For 10 crystals that contain lithium I calculated the volume per atom, formation energy and net spin moment per atom with PBE+U, using VASP, and collected the results in the table below.

```
crystal     structure  volume per atom (Å³)  formation energy (eV/atom)  net moment per atom (μB)
Li2NiO2F         C2/m                   8.5                       -2.08                      0.17
Li3Ni4SnO8        P-1                   9.5                       -1.67                      0.06
Li3FeP2O8      P2_1/m                  10.2                       -2.58                      0.00
Li4Mn3O6           P1                  10.6                       -2.09                      0.00
LiMnSi2O6        C2/c                  10.9                       -2.81                      0.40
LiMgMnF6         C2/c                  11.1                       -3.22                      0.44
Sr3LiVO6         R-3c                  13.6                       -2.88                      0.00
Ba3LiVO6         R-3c                  15.5                       -2.81                      0.00
LiEuP            Pnma                  21.1                       -1.01                      2.33
LiGd5Te8          I-4                  29.7                       -1.57                      0.00
```

Averaged over the 7 crystals that contain oxygen, the net spin moment per atom comes to 0.09 μB, compared with 0.92 μB for the remaining ones. If you compare the formation energy column with the net spin moment per atom column, there is no clear pattern between them in this set.